Table of volume per atom, density and formation energy: crystals that contain barium

This table holds calculated volume per atom, density and formation energy for 7 crystals that contain barium. The method is PET-OMat-S, and the program is UPET. The column of mean atomic mass follows directly from each formula.

| crystal | structure | volume per atom (Å³) | density (g/cm³) | mean atomic mass (u) | formation energy (eV/atom) |
|---|---|---|---|---|---|
| BaFe2As2 | I4/mmm | 20.1 | 6.58 | 79.77 | −0.53 |
| BaMgTeSe | R3m | 31.7 | 4.83 | 92.05 | −1.37 |
| BaAl9FeNi | P-6m2 | 18.2 | 3.76 | 41.23 | −0.37 |
| BaMnBiAs | I4/mmm | 29.6 | 6.68 | 119.04 | −0.52 |
| BaAu2 | P6/mmm | 29.4 | 10.01 | 177.09 | −0.76 |
| BaAl9Fe2 | P6/mmm | 18.4 | 3.70 | 40.99 | −0.32 |
| BaCN2 | R-3m | 21.1 | 3.50 | 44.34 | −0.89 |

The volume per atom is largest for BaMgTeSe, at 31.7 Å³, and smallest for BaAl9FeNi, at 18.2 Å³. By and large, the crystals with the higher mean atomic mass are also those with the larger volume per atom. Against this tendency, the mean atomic mass of BaAu2 exceeds that of BaMgTeSe (177.09 u against 92.05 u), while its volume per atom is smaller: 29.4 Å³ against 31.7 Å³. For the 3 crystals that contain iron, the mean volume per atom comes to 18.9 Å³. The remaining crystals give 27.9 Å³.